The table below lists Young's modulus, elastic constant C11 and density of states near the Fermi level for 7 crystals of space group P3m1 that contain phosphorus, all calculated with r2SCAN in the unnamed plane-wave code.

| crystal | Young's modulus (GPa) | C11 (GPa) | DOS within 0.2 eV of the Fermi level (states/eV per atom) |
|---|---|---|---|
| TaWMoP3 | 346.96 | 343 | 0.441 |
| TaVMoP3 | 329.65 | 314 | 0.397 |
| TaNbMoP3 | 329.19 | 315 | 0.383 |
| TiTaMoP3 | 279.38 | 265 | 0.372 |
| In3AsPN | 77.42 | 112 | 0.094 |
| Al3PN2 | 188.51 | 235 | 0.083 |
| Ga2PN | 161.25 | 194 | 0.059 |

- As a rule, crystals with a higher Young's modulus here also have a higher density of states near the Fermi level, though not every pair follows it.
- The tendency does not hold for Al3PN2 compared with In3AsPN. Although the Young's modulus of Al3PN2 is higher, at 188.51 GPa against 77.42 GPa, its density of states near the Fermi level of 0.083 states/eV per atom is lower than the 0.094 states/eV per atom of In3AsPN.
- Looking at the density of states near the Fermi level, TaWMoP3 sits at the top with 0.441 states/eV per atom, while Ga2PN is at the bottom with 0.059 states/eV per atom.